The formation energy, volume per atom and density given here for 13 crystals that contain silver were calculated, with PBE as the method and VASP as the code. Keep in mind that the mean atomic mass comes from the formula alone, not from the calculations.

| crystal | structure | mean atomic mass (u) | formation energy (eV/atom) | volume per atom (Å³) | density (g/cm³) |
|---|---|---|---|---|---|
| Ag4AsI | I4/mmm | 106 | 0.2447 | 23.9 | 7.342 |
| CuAg2Bi | Pmm2 | 122 | 0.1283 | 19.9 | 10.208 |
| AgSbTe2 | P4_2/mmc | 121 | 0.0449 | 28.5 | 7.071 |
| Ag2Au2SeS | Amm2 | 120 | 0.0121 | 23.8 | 8.394 |
| LiAgB2C2 | P-3m1 | 27 | -0.0142 | 8.9 | 5.011 |
| AgAu | R-3m | 152 | -0.0452 | 17.8 | 14.181 |
| InAgAu4 | P-6m2 | 168 | -0.0573 | 18.9 | 14.831 |
| Li2NiAg4Pt | R-3m | 87 | -0.0974 | 15.6 | 9.327 |
| Li2ZnAg4Pb | R-3m | 90 | -0.1514 | 18.0 | 8.275 |
| La3ScAg4 | Im-3m | 112 | -0.2225 | 26.2 | 7.079 |
| InAgSeO | I2_12_12_1 | 79 | -0.6005 | 21.7 | 6.070 |
| InAgO2 | Pmma | 64 | -0.8569 | 15.9 | 6.646 |
| LaTi2AgO6 | P4/mmm | 44 | -2.7433 | 12.0 | 6.074 |

The highest density belongs to InAgAu4, at 14.831 g/cm³. The lowest belongs to LiAgB2C2, at 5.011 g/cm³. As a rule, the mean atomic mass tends to be higher where the density is higher. Compare Li2NiAg4Pt and AgSbTe2: Li2NiAg4Pt has a higher density, 9.327 g/cm³ against 7.071 g/cm³, and still its mean atomic mass of 87 u is lower than the 121 u of AgSbTe2. The lower density of AgSbTe2 comes from the room its atoms take up. The volume per atom is 28.5 Å³ for AgSbTe2 and 15.6 Å³ for Li2NiAg4Pt, and this outweighs the heavier atoms of AgSbTe2, because density is mean atomic mass divided by volume per atom. The mean density is 12.469 g/cm³ among the 3 crystals that contain gold and 7.310 g/cm³ among all others.